Results for crystals of space group P-62m: formation energy and mean nearest-neighbour distance

Every value in the table below is a calculated one: UPET 0.3.1 was used with PET-OMat-S to obtain the formation energy and mean nearest-neighbour distance of 12 crystals of space group P-62m.

| crystal | formation energy (eV/atom) | mean nearest-neighbour distance (Å) |
|---|---|---|
| ZrRuBi | -0.0943 | 2.8107 |
| Pt2Ge | -0.3481 | 2.5086 |
| LaAlNi | -0.5140 | 2.7744 |
| NbFeB | -0.5359 | 2.2827 |
| CeMgPd | -0.5532 | 2.9059 |
| CeCdPd | -0.5770 | 2.9287 |
| ScGaP | -0.6221 | 2.6338 |
| Ba2NaLiP2 | -0.8247 | 3.0356 |
| Ba2NaLiSb2 | -0.8691 | 3.2932 |
| Ba2NaLiAs2 | -0.8906 | 3.1126 |
| TiRuP | -1.0167 | 2.4595 |
| HfRuP | -1.0654 | 2.5362 |

The formation energy is highest for ZrRuBi (-0.0943 eV/atom) and lowest for HfRuP (-1.0654 eV/atom). In this table the mean nearest-neighbour distance and the formation energy show no clear relation to each other.

Whether all of these crystals can be made is not something these calculations can answer. Some of them exist only on paper.